Computed effective electron mass and volume per atom across crystals of four elements

Using VASP 6.6.1 with PBE, the effective electron mass and volume per atom were calculated for 10 crystals of four elements, and the table below gives the values. Unlike the other columns, the mean atomic mass is not calculated but follows directly from the formula.

```
crystal,structure,electron mass (mₑ),volume per atom (Å³),mean atomic mass (u)
Li6AsPO8,Pm,0.78,10.379,17
MgCu2Si2O6,R-3,0.57,12.296,28
RbAgC2N2,R-3,0.93,27.622,41
SiGe2PbO8,C2,0.71,16.353,42
YScIn2N4,C2/m,0.19,13.086,52
Hf2SiSnO8,Immm,0.38,11.466,53
Ba2CaSn3O9,Amm2,0.16,14.296,54
MgZn2CdTe4,Pm,0.10,32.313,97
HfPtSe2S2,Imm2,0.40,22.992,99
BaAl4PbTe8,P422,0.30,34.675,105
```

The effective electron mass spans from 0.10 mₑ for MgZn2CdTe4 up to 0.93 mₑ for RbAgC2N2. On the whole, a larger effective electron mass goes with a lower mean atomic mass in this table. Against this trend, HfPtSe2S2 has a larger effective electron mass than YScIn2N4 (0.40 mₑ and 0.19 mₑ), but a mean atomic mass that is higher, 99 u as opposed to 52 u. Whether all of these crystals can actually be made is not shown by calculations of this kind, and some of them exist only on paper.